In this example, VASP 6.6.1 and r2SCAN+rVV10 were used to calculate the defect formation energy, maximum shift of a host atom, maximum gap near the Fermi level and outward shift of the neighbours for 8 point defects in crystals that contain tellurium, and the results are collected in the table below.

```
crystal	crystal structure	defect	defect formation energy (eV)	max. shift of a host atom (Å)	max. gap near the Fermi level (eV)	mean outward shift of neighbours (Å)
WMoTeSe3	P3m1	W-on-Te antisite, cell of 24 atoms	4.9	0.2	0.31	-0.2
WMo3Te8	Imm2	Te vacancy (site 4 of 4), cell of 23 atoms	3.1	0.1	0.31	-0.1
WMoTe2Se2	P3m1	W-on-Se antisite (next to 3 Mo), cell of 24 atoms	5.7	0.2	0.38	-0.2
ZrPtTeS3	P3m1	S-on-Te antisite, cell of 24 atoms	-0.4	0.2	0.40	-0.1
WMo3Te6Se2	P3m1	Se-on-Te antisite (site 5 of 6), cell of 36 atoms	-0.8	0.1	0.40	-0.1
Mo2TeSe3	P3m1	Mo-on-Se antisite (site 2 of 3), cell of 24 atoms	5.1	0.1	0.52	-0.1
W4TeSe7	P3m1	Se vacancy (site 6 of 7), cell of 35 atoms	3.4	0.1	0.52	-0.1
W2Mo2Te5Se3	P3m1	W-on-Mo antisite (site 1 of 2), cell of 36 atoms	0.5	0.0	0.68	0.0
```

As a general pattern, the outward shift of the neighbours tends to be larger where the maximum gap near the Fermi level is larger. Some crystals may not follow it. Not every pair follows it. Compare the W-on-Se antisite in WMoTe2Se2 and the Te vacancy in WMo3Te8: the maximum gap near the Fermi level of the W-on-Se antisite in WMoTe2Se2 is 0.38 eV, that of the Te vacancy in WMo3Te8 is 0.31 eV, but for the outward shift of the neighbours we find -0.2 Å for the W-on-Se antisite in WMoTe2Se2 and -0.1 Å for the Te vacancy in WMo3Te8, so the outward shift of the neighbours of the W-on-Se antisite in WMoTe2Se2 is smaller. A note on the defects: they are neutral, and their energies are for atoms exchanged with the pure elements.